Comparing change in volume per atom, distance to the site's neighbours and substitution energy across point defects in crystals that contain nitrogen

The table gives calculated values for 13 point defects in crystals that contain nitrogen. It shows the change in volume per atom, distance to the site's neighbours and substitution energy. We used SevenNet-l3i5 in SevenNet for all of them.

```
crystal   crystal structure                      defect  change in volume (%)  mean distance to neighbours (Å)  substitution energy (eV)
Ti4C3N                 R-3m  Cl-doped, cell of 32 atoms                  2.26                            2.307                     2.255
Sc3InN4              P4/mmm   C-doped, cell of 32 atoms                  0.45                            2.287                     2.800
Sc2InN3               P-3m1  Zn-doped, cell of 36 atoms                 −1.48                            2.299                     0.244
SrMg2N2               P-3m1   C-doped, cell of 30 atoms                  2.01                            2.300                     3.292
Zr3InN2            P6_3/mmc   P-doped, cell of 36 atoms                  2.06                            2.506                     1.401
Ge3N4                 Fd-3m   C-doped, cell of 28 atoms                  0.40                            1.969                     2.105
ZrN               rock salt   O-doped, cell of 54 atoms                 −0.06                            2.339                    −1.440
CuPN2                 I-42d  Fe-doped, cell of 32 atoms                  0.90                            2.139                     0.575
BN                 wurtzite  Si-doped, cell of 36 atoms                  3.25                            1.875                     7.866
Ca2HN                 P-3m1   C-doped, cell of 36 atoms                  1.40                            2.468                     3.399
TaN               NiAs type   O-doped, cell of 36 atoms                 −0.11                            2.274                    −0.583
Ta2WMoN4              P-6m2  Nb-doped, cell of 32 atoms                 −0.13                            2.223                    −2.081
HfNbCN                P-6m2   B-doped, cell of 32 atoms                  0.39                            2.310                     0.189
```

We see no clear link between the distance to the site's neighbours and the change in volume per atom here.

All defects here are neutral. The energies assume that atoms are exchanged with the pure elements.